## Calculated band gap, effective electron mass and effective hole mass of crystals that contain bromine

Here we collect 6 crystals that contain bromine and their band gap, effective electron mass and effective hole mass. Every value was calculated with LDA, using FLEUR MaX-R8.1. We relaxed the structures with PBE first and then ran the calculations on them. The band gaps from LDA typically fall short of the measured ones.

<table>
<tr><th>crystal</th><th>structure</th><th>band gap (eV)</th><th>electron mass (mₑ)</th><th>hole mass (mₑ)</th></tr>
<tr><td>NaSnBr2Cl</td><td>P4/mmm</td><td>0.41</td><td>0.100</td><td>0.05</td></tr>
<tr><td>RbPbI2Br</td><td>P4/mmm</td><td>1.37</td><td>0.173</td><td>0.15</td></tr>
<tr><td>CsPbBrCl2</td><td>P4/mmm</td><td>1.71</td><td>0.222</td><td>0.19</td></tr>
<tr><td>Na6IBrO2</td><td>P4/mmm</td><td>1.78</td><td>0.271</td><td>1.23</td></tr>
<tr><td>K6IBrO2</td><td>P4/mmm</td><td>0.77</td><td>0.311</td><td>1.16</td></tr>
<tr><td>Na6BrCl5</td><td>Cmmm</td><td>4.40</td><td>0.368</td><td>1.25</td></tr>
</table>

In terms of band gap, NaSnBr2Cl sits at the low end with 0.41 eV and Na6BrCl5 at the high end with 4.40 eV. On the whole, the effective hole mass and the band gap go up together: a larger effective hole mass tends to come with a larger band gap. K6IBrO2 and RbPbI2Br do not follow this. The effective hole mass of K6IBrO2 is larger (1.16 mₑ versus 0.15 mₑ), but its band gap of 0.77 eV is smaller than the 1.37 eV of RbPbI2Br. With an effective hole mass of 1.23 mₑ for Na6IBrO2 and 1.25 mₑ for Na6BrCl5, the two are almost equal there, yet the band gap is 1.78 eV against 4.40 eV.